## Films with (001) faces: calculated density of states near the Fermi level, work function and surface energy

This table collects the density of states near the Fermi level, work function and surface energy of 16 films with (001) faces. Each value was calculated in SIESTA 5.4.2 with LDA.

| crystal | crystal structure | film | DOS within 0.2 eV of the Fermi level (states/eV per atom) | work function (eV) | surface energy (J/m²) |
|---|---|---|---|---|---|
| Pt2Mo(001) | Immm | 8.3 Å | 0.89 | 5.43 | 3.1 |
| Ru(001) | fcc | 9.4 Å | 1.47 | 4.98 | 3.8 |
| VNi2(001) | Immm | 7.5 Å | 1.37 | 4.89 | 3.6 |
| MgCuO2(001) | I4_1/amd | 6.8 Å | 0.37 | 4.86 | 0.8 |
| NiSi(001) | P2_13 | 9.0 Å | 0.31 | 4.85 | 1.3 |
| W2Mo(001) | Fmmm | 13.4 Å | 0.63 | 4.74 | 3.7 |
| NiSb2(001) | Pnnm | 11.7 Å | 0.53 | 4.69 | 1.3 |
| VO2(001) | P4_2/mnm | 4.2 Å | 0.40 | 4.67 | 2.0 |
| CrGeTe2(001) | Pnnm | 8.1 Å | 0.29 | 4.51 | 0.6 |
| FeNi4(001) | Immm | 6.1 Å | 1.74 | 4.45 | 3.4 |
| MoB(001) | Cmcm | 7.7 Å | 0.67 | 4.44 | 4.1 |
| Al5Co2(001) | C2/m | 5.9 Å | 0.62 | 4.24 | 1.8 |
| TiSi2(001) | Fddd | 4.3 Å | 0.78 | 4.00 | 2.3 |
| Ta2VC3(001) | Immm | 9.1 Å | 0.55 | 3.87 | 4.1 |
| ZrAg(001) | P4/nmm | 13.1 Å | 0.98 | 3.28 | 2.8 |
| ScS(001) | rock salt | 12.9 Å | 0.50 | 3.06 | 0.8 |

Although the density of states near the Fermi level of W2Mo(001) (0.63 states/eV per atom) is close to that of Al5Co2(001) (0.62 states/eV per atom), their surface energy differs clearly: 3.7 J/m² against 1.8 J/m². The table shows a tendency for the surface energy to be higher in crystals whose density of states near the Fermi level is higher. ZrAg(001) and Ta2VC3(001) run against this tendency. ZrAg(001) has the higher density of states near the Fermi level of the two (0.98 states/eV per atom and 0.55 states/eV per atom), while its surface energy is lower (2.8 J/m² and 4.1 J/m²). Another counterexample is given by FeNi4(001) and MoB(001). With 1.74 states/eV per atom, the density of states near the Fermi level of FeNi4(001) is higher than the 0.67 states/eV per atom of MoB(001), whereas the surface energy of FeNi4(001), 3.4 J/m², is lower than that of MoB(001), 4.1 J/m². Splitting the table by whether the crystals contain molybdenum gives a mean surface energy of 3.6 J/m² for those 3 and 2.2 J/m² for the rest.